Here you will find 8 crystals that contain thorium together with their Fermi velocity and density. Every value comes from an rVV10 calculation run in the unnamed plane-wave code.

| crystal | mean Fermi velocity (×10⁵ m/s) | density (g/cm³) |
|---|---|---|
| ThCo2 (P6/mmm) | 1.3 | 10.582 |
| ThNi2 (P6/mmm) | 2.8 | 10.274 |
| ThZn2 (P6/mmm) | 3.3 | 9.122 |
| ThC (rock salt) | 3.9 | 10.335 |
| ThCu2 (P6/mmm) | 3.9 | 9.980 |
| ThAu2 (P6/mmm) | 4.8 | 14.691 |
| ThS (rock salt) | 5.8 | 9.121 |
| ThN (rock salt) | 6.9 | 11.513 |

The density spans from 9.121 g/cm³ for ThS up to 14.691 g/cm³ for ThAu2. For these crystals, density and Fermi velocity vary largely independently of each other. Similar density does not guarantee similar Fermi velocity: ThZn2 has 9.122 g/cm³ and 3.3 ×10⁵ m/s, while ThS has 9.121 g/cm³ and 5.8 ×10⁵ m/s.